**Calculated values of effective electron masses across crystals that contain cadmium**

For 6 crystals that contain cadmium, we report the effective electron masses as obtained from calculations with SCAN, run in GPAW. The geometries come from an earlier relaxation with PBEsol and were kept as they were for the present calculations. The column with the mean atomic mass is taken from the formula of each crystal rather than from the calculations.

```
crystal     structure  mean atomic mass (u)  electron mass (mₑ)
ZnCdHgTe3        P3m1                 126.9               0.035
ZnCdHgSe3        P3m1                 102.5               0.043
BeCdSeS          P3m1                  58.1               0.191
Zn3CdO4         P-43m                  46.6               0.124
Li2CdCl4       spinel                  38.3               0.433
Li4ZnCdCl8      F-43m                  34.9               0.431
```

Looking at the effective electron mass and the mean atomic mass side by side, one tends to fall as the other rises: a larger effective electron mass mostly comes with a lower mean atomic mass. Set against Zn3CdO4, BeCdSeS breaks the pattern: with 0.191 mₑ its effective electron mass is larger than the 0.124 mₑ of Zn3CdO4, but with 58.1 u its mean atomic mass is higher than the 46.6 u of Zn3CdO4.